The table below lists the density and mean nearest-neighbour distance of 16 crystals of space group P-6m2, calculated with rVV10 in the unnamed code. The column for the mean atomic mass is derived from the formula of each crystal rather than from the calculations.

| crystal | density (g/cm³) | mean atomic mass (u) | mean nearest-neighbour distance (Å) |
|---|---|---|---|
| ScB5N6 | 2.48 | 15 | 1.60 |
| B5SbN6 | 2.94 | 22 | 1.64 |
| InB3N4 | 3.33 | 25 | 1.72 |
| AlBAs2 | 3.17 | 47 | 2.21 |
| NbWMo2S8 | 5.31 | 60 | 2.45 |
| TaMoS4 | 5.81 | 68 | 2.47 |
| ReSeS | 8.32 | 99 | 2.49 |
| WSnS4 | 5.74 | 72 | 2.54 |
| MoSnS4 | 4.58 | 57 | 2.54 |
| RuPBr | 5.32 | 71 | 2.57 |
| NbW2MoSe8 | 7.57 | 99 | 2.59 |
| CdGeSe2 | 4.51 | 86 | 2.65 |
| CdSnSe2 | 4.67 | 97 | 2.72 |
| CdPbSe2 | 5.61 | 119 | 2.75 |
| NbW2MoTe8 | 8.09 | 131 | 2.79 |
| SnSeS | 5.21 | 77 | 2.80 |

On the whole, the mean atomic mass is higher where the mean nearest-neighbour distance is larger. The tendency does not hold for SnSeS and ReSeS. The mean nearest-neighbour distance is 2.80 Å for SnSeS and 2.49 Å for ReSeS, but the mean atomic mass of SnSeS, 77 u, is lower than the 99 u of ReSeS. A further exception is found for MoSnS4 and TaMoS4. Although MoSnS4 has the larger mean nearest-neighbour distance (2.54 Å against 2.47 Å), its mean atomic mass of 57 u is lower than that of TaMoS4, which is 68 u. As one element is replaced by its heavier group neighbours (CdGeSe2 2.65 Å, CdSnSe2 2.72 Å, CdPbSe2 2.75 Å), the mean nearest-neighbour distance grows steadily. Among these crystals, the mean nearest-neighbour distance is largest for SnSeS (2.80 Å) and smallest for ScB5N6 (1.60 Å). Although the mean nearest-neighbour distance of NbW2MoTe8 (2.79 Å) is close to that of SnSeS (2.80 Å), the two differ markedly in mean atomic mass, with 131 u and 77 u.